The table lists the density and lattice parameter a of 9 crystals with the Heusler structure. All values were calculated with optB88-vdW in SIESTA 5.4.2.

```json
[
  {"crystal": "BeAgPt2", "density (g/cm³)": 14.43, "a (Å)": 6.1565},
  {"crystal": "BeGaPt2", "density (g/cm³)": 14.00, "a (Å)": 6.0593},
  {"crystal": "NbAlW2", "density (g/cm³)": 12.36, "a (Å)": 6.3992},
  {"crystal": "Ni2AuSn", "density (g/cm³)": 11.95, "a (Å)": 6.2199},
  {"crystal": "Ni2PdSn", "density (g/cm³)": 9.88, "a (Å)": 6.1287},
  {"crystal": "Al2CuIr", "density (g/cm³)": 9.36, "a (Å)": 6.0353},
  {"crystal": "TiCo2Sn", "density (g/cm³)": 8.38, "a (Å)": 6.0870},
  {"crystal": "TiAlNi2", "density (g/cm³)": 6.26, "a (Å)": 5.8862},
  {"crystal": "TiAlCu2", "density (g/cm³)": 6.16, "a (Å)": 6.0158}
]
```

Sorting by density roughly sorts the crystals by lattice parameter a as well. Where the density is higher, the lattice parameter a is usually larger. Compare BeAgPt2 with NbAlW2. The density is 14.43 g/cm³ for BeAgPt2 and 12.36 g/cm³ for NbAlW2. The lattice parameter a, however, is 6.1565 Å for BeAgPt2 and 6.3992 Å for NbAlW2, so that of BeAgPt2 is smaller. Another exception is found for BeGaPt2 and Ni2AuSn. The density of BeGaPt2 is higher, at 14.00 g/cm³ compared with 11.95 g/cm³ for Ni2AuSn. Yet the lattice parameter a of BeGaPt2 is smaller, at 6.0593 Å compared with 6.2199 Å.